## Minimum direct gaps for a set of crystals that contain sulfur

The following table covers 6 crystals that contain sulfur. The minimum direct gaps given there were calculated in Quantum ESPRESSO 7.5 with optB88-vdW. All structures had first been relaxed with rev-vdW-DF2, and the calculations were made on those. I should add that the mean atomic mass comes from the formula, not from the calculations.

```
crystal,structure,minimum direct gap (eV),mean atomic mass (u)
Hf2PtSe4S2,P3m1,1.07,103.6
Ge2SeS,Pmn2_1,1.13,64.1
Ge2SeS,Pmc2_1,1.13,64.1
GaAsP2S6,P2_1,0.95,39.9
ScGe2SbS5,P3m1,0.87,52.5
Pb2SeS,P4/nmm,0.38,131.4
```

The mean atomic mass does not follow the minimum direct gap in any clear way here. The mean minimum direct gap is 1.04 eV for the 3 crystals that contain germanium, against 0.80 eV for the rest.